## Point defects in crystals that contain rubidium and their maximum gap near the Fermi level and change in volume per atom

The table lists the maximum gap near the Fermi level and change in volume per atom of 8 point defects in crystals that contain rubidium. All values were calculated with r2SCAN in VASP.

```
crystal  crystal structure                      defect  max. gap near the Fermi level (eV)  change in volume (%)
RbBr             rock salt                       25% S                                3.74                -1.970
RbIO3                  R3m                    14.3% Ba                                2.95                -1.892
RbNaH2              P4/mmm   K-doped, cell of 32 atoms                                2.57                -1.738
RbKIBr              P4/mmm  Te-doped, cell of 32 atoms                                3.13                 0.279
RbCaF3    cubic perovskite  Ra-doped, cell of 35 atoms                                7.16                 2.135
Rb2SiF6              Fm-3m  Cl-doped, cell of 36 atoms                                6.97                 3.385
RbLiSe              P4/nmm  Cd-doped, cell of 24 atoms                                2.25                 4.011
RbK2Cl3               Immm                      25% Ba                                5.48                 6.165
```

The largest change in volume per atom in the table belongs to RbK2Cl3 with 25% Ba, at 6.165 %. The smallest belongs to RbBr with 25% S, at -1.970 %. Compare the change in volume per atom with the maximum gap near the Fermi level. No clear pattern appears.